Logged here are 6 crystals of two elements with their density and volume per atom, computed at the PBEsol level using SIESTA 5.4.2. Unlike the other columns, the mean atomic mass is not a computed quantity but follows from the formula.

\begin{tabular}{lrrrr}
\hline
crystal & structure & mean atomic mass (u) & density (g/cm³) & volume per atom (Å³) \\
\hline
Al2Au & I4/mcm & 84 & 7.96 & 17.5 \\
SnPb3 & Fm-3m & 185 & 10.20 & 30.1 \\
TaCo3 & R-3m & 89 & 12.89 & 11.5 \\
SrAu5 & P6/mmm & 179 & 14.25 & 20.8 \\
FePt & P4/mmm & 125 & 15.49 & 13.5 \\
W5Mo2 & I4/mmm & 159 & 16.80 & 15.7 \\
\hline
\end{tabular}

By and large, the volume per atom rises with the mean atomic mass. Crystals whose mean atomic mass is higher tend to have a volume per atom that is larger. It does not hold for FePt against Al2Au: mean atomic mass 125 u against 84 u, but volume per atom 13.5 Å³ against 17.5 Å³, so the volume per atom of FePt is smaller. The volume per atom is largest for SnPb3 (30.1 Å³) and smallest for TaCo3 (11.5 Å³).